The table below lists the defect formation energy and density of states near the Fermi level of 13 point defects in crystals that contain lithium, calculated with PBE in VASP 6.6.1.

| crystal | crystal structure | defect | defect formation energy (eV) | DOS within 0.4 eV of the Fermi level (states/eV per atom) |
|---|---|---|---|---|
| LiNbSO | Pmm2 | Li vacancy, cell of 31 atoms | 1.2 | 0.36 |
| LiAl2Ni | Heusler | Ni vacancy, cell of 31 atoms | 2.5 | 0.25 |
| Li | bcc | Li interstitial, cell of 33 atoms | 0.6 | 0.47 |
| Li2CuS2 | P-4m2 | Li vacancy (site 1 of 2), −1.5% biaxial strain in the (001) plane, cell of 29 atoms | 3.0 | 0.56 |
| LiZn2Ru | Heusler | Ru-on-Li antisite, cell of 32 atoms | 0.9 | 0.63 |
| LiAg | P3m1 | Li vacancy (site 1 of 2), cell of 35 atoms | 0.5 | 0.32 |
| LiBe2 | cubic Laves | Li-on-Be antisite, cell of 48 atoms | 0.5 | 0.27 |
| LiGa3 | R-3m | Ga-on-Li antisite, −1.6% biaxial strain in the (111) plane, cell of 36 atoms | 0.3 | 0.35 |
| LiPt | CsCl type | Li vacancy, cell of 31 atoms | 1.0 | 0.44 |
| SrLi4 | P6_3/mmc | Li vacancy (next to 12 Li), cell of 29 atoms | 0.3 | 0.64 |
| LiZn2Au | Heusler | Au-on-Li antisite, cell of 32 atoms | 0.8 | 0.27 |
| NaLiHg | P-6m2 | Li-on-Hg antisite, cell of 36 atoms | 0.4 | 0.45 |
| Li2InPd | F-43m | In-on-Li antisite (next to 4 In and 4 Li), cell of 32 atoms | 0.5 | 0.35 |

The defect formation energy and the density of states near the Fermi level of these crystals show no evident connection. For the neutral defects listed, energies refer to exchange of atoms with the pure elements.